## A survey of density of states near the Fermi level, density and volume per atom in crystals that contain niobium

This table gathers the density of states near the Fermi level, density and volume per atom of 10 crystals that contain niobium, all computed at the optB88-vdW level with CP2K 2026.2.

\begin{tabular}{lrrrr}
\hline
crystal & structure & DOS within 0.2 eV of the Fermi level (states/eV per atom) & density (g/cm³) & volume per atom (Å³) \\
\hline
NbC & P6\_3/mmc & 0.45 & 6.50 & 13.40 \\
Sr2NbSnO6 & P4/mmm & 0.26 & 5.72 & 14.02 \\
Zr2NbCN2 & P3m1 & 0.34 & 7.24 & 12.05 \\
TiNbMoN3 & Amm2 & 0.12 & 7.49 & 10.30 \\
Ta2NbMoC4 & R3m & 0.40 & 11.29 & 11.00 \\
NbB2 & P6/mmm & 0.36 & 6.74 & 9.40 \\
Zr5Nb & Pmmm & 1.47 & 6.80 & 22.34 \\
TiNbWSi6 & P2 & 0.36 & 6.34 & 14.35 \\
TaNbTe2Se2 & P3m1 & 0.98 & 7.37 & 25.79 \\
NbWSe2S2 & P3m1 & 0.50 & 6.74 & 20.49 \\
\hline
\end{tabular}

There is a general tendency for the volume per atom to be larger where the density of states near the Fermi level is higher. One departure from the rule concerns Ta2NbMoC4 and Sr2NbSnO6. Although Ta2NbMoC4 has the higher density of states near the Fermi level (0.40 states/eV per atom, compared with 0.26 states/eV per atom), its volume per atom of 11.00 Å³ is smaller than the 14.02 Å³ of Sr2NbSnO6. The density of states near the Fermi level ranges from 0.12 states/eV per atom for TiNbMoN3 to 1.47 states/eV per atom for Zr5Nb.

These calculations do not reveal whether each crystal can be made in practice. Some of the structures considered here are purely hypothetical.